For 7 crystals of space group P31m that contain nitrogen, the lattice parameter c and band gap were calculated with LDA using GPAW 26.7.0, and the results are collected in the following table. The mean atomic mass listed in the table is obtained from the formula, not from the calculations.

```
crystal     c (Å)  band gap (eV)  mean atomic mass (u)
Al2InB3N6    4.80           3.14                 23.77
Al6AsN5      5.17           2.94                 25.57
Al5GaP2N4    5.44           1.00                 26.88
AlIn2B3N6    4.97           2.13                 31.09
Al5GaAs2N4   5.50           0.27                 34.21
AlGa5N6      5.16           2.39                 38.30
Al6As5N      6.24           0.77                 45.88
```

The lattice parameter c ranges from 4.80 Å for Al2InB3N6 to 6.24 Å for Al6As5N. In these crystals, a larger lattice parameter c generally goes along with a smaller band gap. The trend does not hold for every pair. For Al6AsN5 the lattice parameter c is 5.17 Å, larger than the 4.97 Å of AlIn2B3N6, but the band gap of Al6AsN5 is 2.94 eV, which is larger than the 2.13 eV found for AlIn2B3N6. The 3 crystals that contain arsenic have a mean lattice parameter c of 5.64 Å, while the mean for the remaining crystals is 5.09 Å.